# Crystals of three elements: volume per atom and minimum optical phonon frequency

The volume per atom and minimum optical phonon frequency given here for 7 crystals of three elements were obtained by calculation, using rev-vdW-DF2 as implemented in CP2K 2026.2.

<table>
<tr><th>crystal</th><th>structure</th><th>volume per atom (Å³)</th><th>min. optical phonon at Γ (cm⁻¹)</th></tr>
<tr><td>SrFe2As2</td><td>I4/mmm</td><td>18.2</td><td>111.5</td></tr>
<tr><td>TiCoSb</td><td>half-Heusler</td><td>17.1</td><td>229.9</td></tr>
<tr><td>Ba2Bi2Se5</td><td>P-3m1</td><td>32.8</td><td>25.4</td></tr>
<tr><td>Pt2SnS6</td><td>P-3m1</td><td>19.8</td><td>27.9</td></tr>
<tr><td>CsGeCl3</td><td>cubic perovskite</td><td>29.7</td><td>-96.5</td></tr>
<tr><td>WSnTe4</td><td>P2/m</td><td>30.6</td><td>36.2</td></tr>
<tr><td>TiNiSn</td><td>half-Heusler</td><td>17.6</td><td>215.9</td></tr>
</table>

Of all crystals in the table, TiCoSb has the highest minimum optical phonon frequency (229.9 cm⁻¹) and CsGeCl3 the lowest (-96.5 cm⁻¹). Crystals with a larger volume per atom mostly have a lower minimum optical phonon frequency, though not in every case. Compare Ba2Bi2Se5 with CsGeCl3. Although Ba2Bi2Se5 has the larger volume per atom (32.8 Å³, against 29.7 Å³ for CsGeCl3), its minimum optical phonon frequency of 25.4 cm⁻¹ is higher than the -96.5 cm⁻¹ of CsGeCl3. The table follows the common convention of listing imaginary phonon frequencies as negative numbers. Any structure with one of these is not stable in its present form.